Volume per atom and band gap of crystals of three elements

The table lists volume per atom and band gap for 8 crystals of three elements, calculated with BLYP in SIESTA 5.4.2. Unlike the other columns, the mean atomic mass comes from the formula and was not calculated.

```
crystal   structure  volume per atom (Å³)  band gap (eV)  mean atomic mass (u)
CaZrBi2        R-3m                 32.07          0.000                137.32
Sc2PBr3      P4/mmm                 26.73          0.000                 60.10
HfVO4          Cmmm                 11.75          0.000                 48.90
ZrMn4Al8     I4/mmm                 14.78          0.000                 40.53
Na2SeO        P-6m2                 20.58          0.181                 35.24
Mg2CdO3        Immm                 11.47          1.617                 34.84
ZnSiN2       Pna2_1                 10.91          3.322                 30.37
B3PN2          Imm2                  8.12          1.319                 15.24
```

With a mean atomic mass of 35.24 u for Na2SeO and 34.84 u for Mg2CdO3, the two are close in mean atomic mass. Their band gaps, 0.181 eV and 1.617 eV, are clearly apart. Crystals with a higher mean atomic mass mostly have a smaller band gap. An exception appears with Mg2CdO3 (mean atomic mass 34.84 u, band gap 1.617 eV) and B3PN2 (mean atomic mass 15.24 u, band gap 1.319 eV): the crystal with the higher mean atomic mass, Mg2CdO3, has the larger band gap.